Below are minimum optical phonon frequency, maximum zone-centre phonon frequency without LO shift and band gap of 8 crystals of space group R-3m. None of the values is measured. They were computed in CP2K with PBEsol.

```
crystal,min. optical phonon at Γ (cm⁻¹),"max. phonon at Γ, no LO shift (cm⁻¹)",band gap (eV)
SrCN2,200,1999.7,3.132
LiCoO2,246,581.4,0.970
SrP2C,97,1273.2,0.744
SiGe,73,466.9,0.274
InCuO2,121,654.6,0.195
ZnPbS2,-142,267.2,0.000
PtIr,112,206.5,0.000
CuAsTe2,-53,172.3,0.000
```

The trend is positive. A larger band gap usually comes with a higher maximum zone-centre phonon frequency without LO shift. LiCoO2 and SrP2C form an exception. LiCoO2 has a larger band gap (0.970 eV against 0.744 eV). Its maximum zone-centre phonon frequency without LO shift is lower all the same (581.4 cm⁻¹ against 1273.2 cm⁻¹). A negative frequency in this table stands for an imaginary frequency. An imaginary frequency means the structure is not stable in this form.